Calculated values of the maximum zone-centre phonon frequency without LO shift, lattice parameter b, minimum optical phonon frequency and bulk modulus are reported here for 9 crystals of space group Immm that contain nitrogen. All calculations used SevenNet-0+D3(BJ) as implemented in SevenNet.

| crystal | max. phonon at Γ, no LO shift (cm⁻¹) | b (Å) | min. optical phonon at Γ (cm⁻¹) | bulk modulus (GPa) |
|---|---|---|---|---|
| Y2InN3 | 474.30 | 4.8092 | 104 | 151.5 |
| Lu2InN3 | 512.71 | 4.7138 | 103 | 157.4 |
| Ga2InN3 | 531.40 | 4.4855 | -229 | 204.7 |
| Sc2InN3 | 563.58 | 4.5536 | 155 | 189.9 |
| Sc4InN5 | 604.10 | 4.5213 | 126 | 192.8 |
| YSc6N7 | 652.29 | 4.5514 | 122 | 197.4 |
| Sc6GaN7 | 685.62 | 4.4433 | 108 | 214.3 |
| Al2InN3 | 694.32 | 4.4396 | -235 | 197.0 |
| Sc6AlN7 | 711.35 | 4.4455 | -65 | 218.0 |

The lattice parameter b ranges from 4.4396 Å for Al2InN3 to 4.8092 Å for Y2InN3. A higher maximum zone-centre phonon frequency without LO shift is, for the most part, accompanied by a smaller lattice parameter b. YSc6N7 and Ga2InN3 run against this tendency. The maximum zone-centre phonon frequency without LO shift of YSc6N7 is higher (652.29 cm⁻¹ against 531.40 cm⁻¹), yet its lattice parameter b is larger (4.5514 Å against 4.4855 Å).

The phonon frequencies are tabulated with imaginary values shown as negative numbers. Any negative entry therefore signals that the structure, as given, is not stable.